The following table gives the maximum shift of a host atom and outward shift of the neighbours of 12 point defects in crystals that contain germanium. Every value in it was calculated with rev-vdW-DF2 in VASP.

```
crystal      crystal structure                                                       defect  max. shift of a host atom (Å)  mean outward shift of neighbours (Å)
Ge2Sb2Te5                P-3m1                          Te-on-Ge antisite, cell of 36 atoms                           0.13                                   0.1
GeSe                       R3m                                 Ge vacancy, cell of 31 atoms                           0.12                                   0.0
AlGe2SbTe5                P3m1  Al-on-Te antisite (next to 3 Al and 3 Ge), cell of 36 atoms                           0.22                                  -0.1
GeSb2Te4                   R3m            Ge-on-Sb antisite (site 1 of 2), cell of 28 atoms                           0.20                                  -0.1
GeO                     P4/nmm                                 Ge vacancy, cell of 31 atoms                           0.18                                   0.2
Ge2TeSe                    R3m                          Ge-on-Se antisite, cell of 28 atoms                           0.12                                  -0.1
GeSb2Te2S2                 R3m                   Sb vacancy (site 1 of 2), cell of 27 atoms                           0.29                                   0.1
HgGeSb2Te5                P3m1                   Sb vacancy (site 1 of 2), cell of 35 atoms                           0.50                                  -0.1
GeBi2Sb2Te7              P-3m1                          Te-on-Bi antisite, cell of 36 atoms                           0.09                                   0.0
GeSb2Te2Se2                R3m           Sb-on-Se antisite (next to 3 Ge), cell of 28 atoms                           0.19                                   0.0
Ge2As2Te5                P-3m1                          Te-on-As antisite, cell of 36 atoms                           0.19                                   0.1
GeBiSbTe4                  R3m                          Te-on-Bi antisite, cell of 28 atoms                           0.14                                   0.0
```

A plot of outward shift of the neighbours against maximum shift of a host atom for these crystals would show no clear trend.